# Point defects in crystals that contain barium: outward shift of the neighbours and defect formation energy

I ran PBE calculations in CP2K on 9 point defects in crystals that contain barium, and the table below collects their outward shift of the neighbours and defect formation energy.

```
crystal,crystal structure,defect,mean outward shift of neighbours (Å),defect formation energy (eV)
BaPd2,cubic Laves,"Ba vacancy, cell of 23 atoms",-0.07,-0.26
BaSrF4,R-3m,"Sr-on-Ba antisite, cell of 24 atoms",-0.09,-0.09
Ba3CaH8,Pm-3m,"Ca-on-Ba antisite, cell of 48 atoms",-0.19,0.19
Ba2ZrHfO6,Fm-3m,"Zr-on-Hf antisite, cell of 40 atoms",0.02,0.72
BaPtSb,P-6m2,"Pt vacancy, cell of 23 atoms",0.02,0.88
BaAl9Fe2,P6/mmm,"Fe vacancy, cell of 23 atoms",0.00,1.36
Ba2TiTaO6,P4/mmm,"Ba vacancy, cell of 29 atoms",0.04,3.16
BaZr2PbO6,Amm2,"O vacancy (3-fold site), cell of 29 atoms",0.00,4.96
BaZrO3,Cmmm,"O vacancy (site 1 of 2), +1.2% biaxial strain in the (110) plane, cell of 29 atoms",0.04,6.51
```

The defect formation energy and the outward shift of the neighbours tend to rise together in this table. The Ca-on-Ba antisite in Ba3CaH8 and the Ba vacancy in BaPd2 do not fit the tendency. With 0.19 eV against -0.26 eV, the Ca-on-Ba antisite in Ba3CaH8 has the higher defect formation energy, while its outward shift of the neighbours of -0.19 Å is smaller than the -0.07 Å of the Ba vacancy in BaPd2. Averaged over the 4 crystals that contain oxygen, the outward shift of the neighbours is 0.03 Å, against -0.07 Å for the rest. I treat the defects as neutral, with energies for exchange of atoms with the pure elements.